The following table contains calculated values of maximum atomic spin moments for 9 crystals that contain sulfur. The calculations were carried out in the unnamed plane-wave code with HSE03. The crystal structures used here had been relaxed beforehand with a different method, PBE+D3(BJ). No calculation is needed for the mean atomic mass, since it follows from the formula of each crystal.

| crystal | max. spin moment of an atom (μB) | mean atomic mass (u) |
|---|---|---|
| ReW2MoS8 (P-6m2) | 0.67 | 75.53 |
| VSn2S6 (P-3m1) | 1.11 | 53.41 |
| TaReW2S8 (P-6m2) | 0.49 | 82.61 |
| VSeS (P-6m2) | 1.09 | 53.99 |
| VWTe2S2 (P3m1) | 1.06 | 92.35 |
| ReMo3S8 (P-6m2) | 0.66 | 60.88 |
| V2Se3S (P3m1) | 1.11 | 61.81 |
| VWSeS3 (P3m1) | 1.00 | 68.32 |
| ZrVS4 (P-6m2) | 1.18 | 45.07 |

The largest maximum atomic spin moment in the table is found for ZrVS4 (1.18 μB), and the smallest maximum atomic spin moment for TaReW2S8 (0.49 μB). It can be seen that maximum atomic spin moment and mean atomic mass mostly run in opposite directions: the crystals with a larger maximum atomic spin moment usually have a lower mean atomic mass. Not all crystals follow the trend, as VWTe2S2 and ReMo3S8 show. The maximum atomic spin moment is larger for VWTe2S2 (1.06 μB versus 0.66 μB), but the mean atomic mass of VWTe2S2, 92.35 u, is higher than that of ReMo3S8, 60.88 u. For the 3 crystals that contain rhenium, the maximum atomic spin moment averages 0.61 μB. The remaining crystals average 1.09 μB.